Calculated lattice parameter a, density and band gap for crystals of space group I-42m that contain oxygen

We report the lattice parameter a, density and band gap of 16 crystals of space group I-42m that contain oxygen. Each value was calculated with LDA, as implemented in GPAW. These calculations do not establish that every listed crystal can be made. Some are known only on paper.

```
crystal	a (Å)	density (g/cm³)	band gap (eV)
LaYGa2O6	5.358	6.9	3.65
Cu2SiO4	5.095	4.9	0.00
LuYAl2O6	5.125	7.1	3.71
YScAl2O6	5.091	5.0	2.98
KNb2BiO6	5.567	7.1	0.00
Hf3TiO8	4.956	9.4	3.41
SrCaTi2O6	5.356	4.8	2.27
CaTi2PbO6	5.376	6.5	1.76
TiSn3O8	4.918	6.9	2.23
KLaZr2O6	5.642	5.7	3.82
SrTi2PbO6	5.463	7.0	1.79
BaCaTi2O6	5.448	5.3	2.02
KScNb2O6	5.408	5.3	0.00
LuScAl2O6	5.078	6.6	2.97
KLaNb2O6	5.583	6.2	0.00
Zn2SiO4	4.634	4.5	2.76
```

Hf3TiO8 has the highest density in the table, and Zn2SiO4 has the lowest density. In this table, the band gap and the density vary largely independently of each other. SrCaTi2O6 and TiSn3O8 are close in band gap (2.27 eV versus 2.23 eV) but differ clearly in density (4.8 g/cm³ versus 6.9 g/cm³).